The 11 crystals of three elements considered here were each calculated with SevenNet-0, using SevenNet, and their density and Young's modulus are collected in the table.

```
crystal           density (g/cm³)  Young's modulus (GPa)
TaVSi4 (C2/m)                 6.9                 171.94
Al2GaSb3 (P3m1)               4.5                  45.64
Li6Hf2S7 (C2/c)               3.7                  62.43
MgZn5O6 (R3)                  5.0                 110.09
La4BiSb (I4mm)                7.3                  40.35
Cr3MoO8 (Cmmm)                4.9                 150.84
NbW2Si6 (Fmmm)                8.2                 170.00
TiAlO3 (R32)                  4.2                 248.83
ScGa3O6 (R3)                  5.5                 193.14
Fe2Co3Ni3 (Pmmm)              8.8                 142.31
AlGa4As5 (Imm2)               4.8                  72.12
```

The data do not indicate a systematic dependence of the Young's modulus on the density. Averaged over the 3 crystals that contain aluminium, the density is 4.5 g/cm³. The remaining crystals average 6.3 g/cm³.